I ran PBEsol calculations in GPAW on 9 single layers to get their density of states near the Fermi level and work function. The table gives the results. Before these calculations I relaxed the structures with PBE.

```
crystal   DOS within 0.2 eV of the Fermi level (states/eV per atom)  work function (eV)
Fe2SeS2                                                        1.17                5.14
Nb3Se2S4                                                       0.88                5.91
MoSnTe4                                                        0.57                4.88
ReWS4                                                          0.53                4.38
HfVS4                                                          0.49                5.90
MnPTe3                                                         0.47                4.41
GaSbTe3                                                        0.41                5.06
MoSnS4                                                         0.39                5.99
MoSnSe4                                                        0.36                5.38
```

There is no clear tendency linking the density of states near the Fermi level to the work function among these crystals. The 3 crystals that contain selenium have a mean density of states near the Fermi level of 0.80 states/eV per atom, the others one of 0.48 states/eV per atom.